Calculated band gap and surface energy of films with (100) faces that contain oxygen

This table gives the band gap and surface energy of 7 films with (100) faces that contain oxygen as calculated with PBE in ABINIT.

```
crystal	crystal structure	film	band gap (eV)	surface energy (J/m²)
TiSiO4(100)	Pmn2_1	8.5 Å	2.187	1.27
SiGeO4(100)	Cmmm	6.1 Å	3.092	0.76
CsClO3(100)	Pmn2_1	9.8 Å	5.125	0.12
CaSc2CO2(100)	I4/mmm	5.9 Å	0.000	1.18
SnSiO4(100)	C2	9.9 Å	0.000	1.29
HfTiO4(100)	P2_1	4.9 Å	2.732	1.11
SiO2(100)	rutile	4.2 Å	4.611	0.93
```

The band gap and the surface energy move mostly in opposite directions: a larger band gap usually goes with a lower surface energy. The band gap of TiSiO4(100) is larger than that of CaSc2CO2(100), 2.187 eV compared with 0.000 eV, and still its surface energy is higher: 1.27 J/m² for TiSiO4(100), 1.18 J/m² for CaSc2CO2(100).